Listed in this table are 10 point defects in crystals that contain tantalum, together with their distance to the site's neighbours and change in volume per atom. All values were calculated with r2SCAN+D3(BJ) using the unnamed code.

```
crystal     crystal structure                      defect  mean distance to neighbours (Å)  change in volume (%)
Ta2O5                    Pmmn                      10% Ge                           2.6253                 10.22
TiTaCN                    R3m   V-doped, cell of 52 atoms                           2.1555                 −0.28
Ta4SiC3              P6_3/mmc                    16.7% As                           2.6325                  0.21
Ta2W2TeS7                P3m1   V-doped, cell of 48 atoms                           2.5093                  0.01
TaPt3Se4S4               P3m1  Te-doped, cell of 36 atoms                           2.8324                  1.52
TaSe2                P6_3/mmc  Cl-doped, cell of 36 atoms                           2.6461                  0.24
Ta2WMoS8                   Cm   P-doped, cell of 24 atoms                           2.4322                  0.01
CaTa4O11               P6_322   V-doped, cell of 32 atoms                           1.9138                 −1.25
TaMo3Se2S6                 Pm  Cl-doped, cell of 24 atoms                           2.4967                 −0.01
TaAl4Ir5               P4/mmm  Nb-doped, cell of 40 atoms                           2.8544                  0.03
```

At the upper end of the range in change in volume per atom stands Ta2O5 with 10% Ge, with 10.22 %. At the lower end stands V-doped CaTa4O11, with −1.25 %. Crystals with a larger change in volume per atom tend, on the whole, to have a larger distance to the site's neighbours as well. An exception is found in Ta2O5 with 10% Ge and Nb-doped TaAl4Ir5. The change in volume per atom of Ta2O5 with 10% Ge is larger (10.22 % against 0.03 %), but its distance to the site's neighbours, at 2.6253 Å, is smaller than that of Nb-doped TaAl4Ir5, at 2.8544 Å.